We calculated the minimum optical phonon frequency, maximum zone-centre phonon frequency without LO shift and volume per atom of 19 crystals that contain magnesium with SevenNet-l3i5 as implemented in SevenNet, and the values are collected in the table. The values of mean atomic mass were taken from the formulas and were not part of the computed results.

```
crystal,mean atomic mass (u),min. optical phonon at Γ (cm⁻¹),"max. phonon at Γ, no LO shift (cm⁻¹)",volume per atom (Å³)
Mg3Zn2O5 (C2/m),28.4,129.54,521.11,9.864
MgZn2CdSe4 (Amm2),72.9,22.31,276.73,27.326
MgCuF4 (Cmmm),27.3,-96.64,474.51,11.523
Mg3Cd3Cu2O8 (Pmm2),41.6,57.35,500.30,11.312
MgH2SO5 (C2/c),15.4,74.15,3157.92,10.283
Mg3Au8Pd (P-4m2),146.3,-48.19,215.33,19.623
MgGa2Se2S2 (C2),55.1,81.59,333.38,24.587
MgNb2O6 (P4_2/mnm),34.0,-103.61,814.77,11.910
Mg4TeSeS2 (P3m1),46.0,39.76,357.96,26.634
MgCdS2 (P3m1),50.2,61.98,306.23,24.651
MgZnSe2 (Cmmm),61.9,24.70,285.63,26.557
Sr2MgB2O6 (C2/m),28.8,91.30,1217.96,11.722
Mg2ZnCuO4 (R3m),30.2,-125.16,564.10,9.770
Mg5Zn2S7 (Immm),34.1,-69.29,316.49,17.608
MgZnCl4 (Cmmm),38.6,-27.96,314.56,22.290
Mg2CdFeO4 (P4/mmm),35.1,-294.44,744.87,12.261
MgZnCdS3 (P3m1),49.7,43.93,349.72,23.084
MgZn4O5 (Cm),36.6,103.48,546.63,12.356
Mg2SnPBr3 (P4/mmm),62.6,35.00,184.52,25.659
```

Of the crystals in the table, MgZn2CdSe4 had the largest volume per atom (27.326 Å³) and Mg2ZnCuO4 the smallest volume per atom (9.770 Å³). In most cases, a larger volume per atom was accompanied by a higher mean atomic mass.

Compared with Mg3Au8Pd, Mg4TeSeS2 had a larger volume per atom (26.634 Å³ against 19.623 Å³) but a lower mean atomic mass (46.0 u against 146.3 u), contrary to the trend. Grouping the crystals showed that the 8 that contain oxygen had an average volume per atom of 11.185 Å³, while the remaining ones had an average of 22.686 Å³.

Negative values in the table denote imaginary phonon frequencies, which indicated that the structure was not stable in this form.